Set: 11 crystals of two elements. Quantities: Poisson's ratio, minimum optical phonon frequency, elastic constant C12 and Debye temperature. Source: LDA calculations in VASP 6.6.1.

| crystal | structure | Poisson's ratio | min. optical phonon at Γ (cm⁻¹) | C12 (GPa) | elastic Debye temperature (K) |
|---|---|---|---|---|---|
| SiGe9 | I-4m2 | 0.2136 | 58.9 | 22 | 378 |
| Be5Co | F-43m | 0.1558 | 302.7 | 73 | 1038 |
| RhSn2 | fluorite | 0.3681 | 147.5 | 97 | 242 |
| Mg2Si | antifluorite | 0.1842 | 263.2 | 28 | 574 |
| NiIr3 | P4/mmm | 0.2670 | 109.6 | 194 | 441 |
| Cu2O | Pn-3m | 0.4846 | 57.6 | 142 | 124 |
| Mg2Sn | antifluorite | 0.2367 | 196.4 | 30 | 321 |
| Na2S | antifluorite | 0.2507 | 198.5 | 20 | 377 |
| Cd2Ge | antifluorite | 0.4217 | 99.7 | 58 | 143 |
| SiO2 | rutile | 0.2153 | 216.6 | 227 | 1192 |
| RuGe | P2_13 | 0.3127 | 119.0 | 170 | 404 |

In most cases, where the minimum optical phonon frequency is higher, the Poisson's ratio is lower. RhSn2 goes against this. Its minimum optical phonon frequency is higher than that of SiGe9 (147.5 cm⁻¹ against 58.9 cm⁻¹). Yet its Poisson's ratio is higher (0.3681 against 0.2136). The 3 crystals that contain germanium have a mean minimum optical phonon frequency of 92.5 cm⁻¹. The rest average 186.5 cm⁻¹. The minimum optical phonon frequency is highest for Be5Co and lowest for Cu2O. The two values are 302.7 cm⁻¹ and 57.6 cm⁻¹.